**Density of states near the Fermi level, formation energy, mean nearest-neighbour distance and density of crystals of space group Immm**

The following table collects calculated density of states near the Fermi level, formation energy, mean nearest-neighbour distance and density for 10 crystals of space group Immm. We obtain them with PBEsol in VASP.

<table>
<tr><th>crystal</th><th>DOS within 0.2 eV of the Fermi level (states/eV per atom)</th><th>formation energy (eV/atom)</th><th>mean nearest-neighbour distance (Å)</th><th>density (g/cm³)</th></tr>
<tr><td>NiCuAg2Sn2</td><td>0.4</td><td>-0.0092</td><td>2.65</td><td>9.160</td></tr>
<tr><td>GaIn2As2P</td><td>0.5</td><td>-0.0243</td><td>2.67</td><td>6.442</td></tr>
<tr><td>ZnHg2TeSe2</td><td>0.5</td><td>-0.1374</td><td>2.78</td><td>9.130</td></tr>
<tr><td>NiPd2Si6</td><td>0.3</td><td>-0.3356</td><td>2.38</td><td>5.452</td></tr>
<tr><td>AlW2N3</td><td>0.3</td><td>-0.6007</td><td>2.03</td><td>12.821</td></tr>
<tr><td>NbPS</td><td>0.6</td><td>-0.9483</td><td>2.45</td><td>5.476</td></tr>
<tr><td>Ta2VN3</td><td>0.6</td><td>-1.1231</td><td>2.12</td><td>12.680</td></tr>
<tr><td>HfV4N5</td><td>0.7</td><td>-1.3139</td><td>2.03</td><td>8.203</td></tr>
<tr><td>Ti4VN5</td><td>0.5</td><td>-1.8018</td><td>2.08</td><td>5.682</td></tr>
<tr><td>Zr4HfN5</td><td>0.3</td><td>-1.9739</td><td>2.26</td><td>8.697</td></tr>
</table>

As a rule, the mean nearest-neighbour distance is larger where the formation energy is higher. The tendency does not hold for AlW2N3 and Zr4HfN5. Although AlW2N3 has a higher formation energy (-0.6007 eV/atom against -1.9739 eV/atom), its mean nearest-neighbour distance is smaller than that of Zr4HfN5 (2.03 Å against 2.26 Å).

Some of these crystals exist only on paper, and calculations like these cannot show whether all of them can be made.